Computed values of volume per atom and band gap for crystals that contain iodine

The 14 crystals that contain iodine in the table below are compared by their volume per atom and band gap, which were computed with GPAW at the PBE level. It should be said that the mean atomic mass does not come from the calculations but simply from the formula of each crystal.

```
crystal	structure	volume per atom (Å³)	mean atomic mass (u)	band gap (eV)
AuI	zinc blende	35.3	161.9	0.00
Cs4Sn3PbI12	Pm	47.6	130.9	2.09
BaI2	Pnma	44.4	130.4	3.52
CsRbI2	R-3m	56.3	118.0	3.82
Cs2AlCuI6	P4/mmm	39.3	111.8	0.00
Cs2SnI3Br3	Fmm2	44.4	111.7	0.58
RbNiI3	P6_3/mmc	38.3	105.0	0.42
Li2PdI6	I4/mmm	36.5	98.0	0.00
K3ScI6	Fm-3m	48.1	92.4	2.34
Nb2Se8I	I422	28.3	85.9	0.00
Sc2PI3	P4/mmm	30.3	83.6	0.00
Cu2IBr	Pmc2_1	26.1	83.5	0.76
LiI	rock salt	27.3	66.9	4.25
CaMgPI	R3m	27.4	55.6	1.89
```

At 56.3 Å³, the volume per atom of CsRbI2 is the largest in the table, whereas Cu2IBr has the smallest volume per atom, with 26.1 Å³. In most cases, the crystals with a higher mean atomic mass are also the ones whose volume per atom is larger, so the two properties tend to rise together. An example that breaks the trend is AuI, whose mean atomic mass of 161.9 u is higher than the 92.4 u of K3ScI6, but whose volume per atom of 35.3 Å³ is smaller than the 48.1 Å³ of K3ScI6.